Maximum zone-centre phonon frequency without LO shift, elastic constant C33 and formation energy for a set of crystals that contain magnesium

The following table gives the calculated maximum zone-centre phonon frequency without LO shift, elastic constant C33 and formation energy for each of 15 crystals that contain magnesium. All values were obtained with SevenNet-0 in SevenNet.

```
crystal             max. phonon at Γ, no LO shift (cm⁻¹)  C33 (GPa)  formation energy (eV/atom)
Mg7HgTe2S6 (P3m1)                                 355.80       76.5                       -1.09
MgZn5Cd2Se8 (P3m1)                                277.30       93.5                       -0.75
MgZn3Se4 (P3m1)                                   280.40       97.9                       -0.85
Mg4CuSe5 (I4/mmm)                                 236.12      101.6                       -0.94
Mg4Zn4Se3S5 (R3m)                                 339.83      101.8                       -1.04
Mg2Au3 (P-3m1)                                    234.63      111.0                       -0.46
MgZnO2 (P-4m2)                                    513.68      144.3                       -2.06
MgZn4O5 (I-4m2)                                   590.18      147.5                       -1.70
MgZnO2 (P3m1)                                     575.99      180.4                       -2.07
MgZnCd2O4 (R3m)                                   549.30      190.7                       -1.50
MgZn2CdO4 (R3m)                                   563.96      202.9                       -1.62
Mg2SiGeO6 (R3)                                    725.47      294.0                       -2.44
Mg2Ni3N (R-3m)                                    422.66      332.3                        0.07
MgAs2O6 (P-42_1m)                                 863.41      342.9                       -1.48
MgGeN2 (R-3m)                                     656.63      379.1                       -0.38
```

The highest elastic constant C33 in the table belongs to MgGeN2 (379.1 GPa), the lowest to Mg7HgTe2S6 (76.5 GPa). In most cases, the crystals whose maximum zone-centre phonon frequency without LO shift is higher are also those whose elastic constant C33 is higher. One exception is Mg7HgTe2S6. Its maximum zone-centre phonon frequency without LO shift of 355.80 cm⁻¹ exceeds the 234.63 cm⁻¹ of Mg2Au3, while its elastic constant C33, at 76.5 GPa, is lower than that of Mg2Au3, at 111.0 GPa. Grouping the table, we obtain a mean elastic constant C33 of 98.7 GPa for the 4 crystals that contain selenium and of 218.3 GPa for all others.